Crystals of space group P-42m compared by lattice parameter c, volume per atom and density

Using WC in SIESTA 5.4.2, we obtained the lattice parameter c, volume per atom and density of 9 crystals of space group P-42m. The table shows them.

| crystal | c (Å) | volume per atom (Å³) | density (g/cm³) |
|---|---|---|---|
| Zr2HfTiS8 | 6.1009 | 19.50 | 4.721 |
| Mg2ZnCdSe4 | 5.9110 | 26.30 | 4.280 |
| Al4Sb2AsP | 5.9038 | 25.61 | 3.707 |
| Zn2CdP2 | 5.8690 | 19.29 | 5.253 |
| Al4SbAs2P | 5.7744 | 24.10 | 3.535 |
| Li2AuAsS4 | 5.4877 | 20.89 | 4.114 |
| Cu2AuAsS4 | 5.2812 | 19.65 | 5.570 |
| ZrHf2TiO8 | 5.0512 | 10.66 | 8.102 |
| Zr2HfTiO8 | 5.0471 | 10.76 | 6.900 |

For density, ZrHf2TiO8 stands at the top with 8.102 g/cm³. Al4SbAs2P stands at the bottom with 3.535 g/cm³. Density and volume per atom mostly run in opposite directions. A higher density usually comes with a smaller volume per atom. Compare Mg2ZnCdSe4 with Al4SbAs2P. The density of Mg2ZnCdSe4 is higher, at 4.280 g/cm³ against 3.535 g/cm³. But its volume per atom is larger, at 26.30 Å³ against 24.10 Å³. Mg2ZnCdSe4 is denser than Al4SbAs2P despite its larger volume per atom. The reason is its heavier atoms: the mean atomic mass is 68 u, against 51 u for Al4SbAs2P. On average, the density is 6.574 g/cm³ for the 3 crystals that contain zirconium. For the rest, it is 4.410 g/cm³.